### Results for crystals of space group Cmcm: minimum direct gap and volume per atom

For 6 crystals of space group Cmcm, the table gives the minimum direct gap and volume per atom. The values come from calculations with r2SCAN+D3(BJ), carried out in the unnamed plane-wave code.

| crystal | minimum direct gap (eV) | volume per atom (Å³) |
|---|---|---|
| CuC2N3 | 2.464 | 12.836 |
| AgC2N3 | 3.461 | 13.556 |
| AuC2N3 | 2.527 | 13.713 |
| AgCNO | 2.583 | 14.668 |
| BaLuIO2 | 3.341 | 24.408 |
| BaBiIO2 | 3.670 | 24.974 |

The minimum direct gap broadly follows the volume per atom. Compare AgCNO with AgC2N3. The volume per atom is 14.668 Å³ for AgCNO and 13.556 Å³ for AgC2N3. The minimum direct gap, however, is 2.583 eV for AgCNO and 3.461 eV for AgC2N3, so it is smaller for AgCNO.